**Crystals of space group P3m1 that contain oxygen: density and volume per atom**

We ran PBE calculations in VASP for 9 crystals of space group P3m1 that contain oxygen and report their density and volume per atom in the following table. Keep in mind that the mean atomic mass comes from the formula alone, not from the calculations. Measured volumes are usually slightly smaller than those from PBE, so densities from PBE are usually slightly too low.

\begin{tabular}{lrrr}
\hline
crystal & mean atomic mass (u) & density (g/cm³) & volume per atom (Å³) \\
\hline
ZrSi3O8 & 25.3 & 2.08 & 20.2 \\
GeSn3O8 & 46.4 & 2.83 & 27.3 \\
AlCuO2 & 30.6 & 4.44 & 11.4 \\
MgCd2Co3O6 & 43.5 & 5.36 & 13.5 \\
WTeSO9 & 40.6 & 5.53 & 12.2 \\
La2YAlO6 & 49.0 & 5.78 & 14.1 \\
MnNiO2 & 36.4 & 6.03 & 10.0 \\
GdYO3 & 58.8 & 6.92 & 14.1 \\
Zn2HgO3 & 63.2 & 7.45 & 14.1 \\
\hline
\end{tabular}

- In most cases, the crystal with the higher density also has the higher mean atomic mass.
- Compare MnNiO2 and GeSn3O8: MnNiO2 has a higher density, 6.03 g/cm³ against 2.83 g/cm³, and still its mean atomic mass of 36.4 u is lower than the 46.4 u of GeSn3O8.
- GeSn3O8 is less dense than MnNiO2 even though its atoms are heavier. The reason is that they take up more room, with a volume per atom of 27.3 Å³ against 10.0 Å³, and density is the mean atomic mass divided by the volume per atom.
- Of all entries, Zn2HgO3 has the highest density (7.45 g/cm³), while ZrSi3O8 has the lowest (2.08 g/cm³).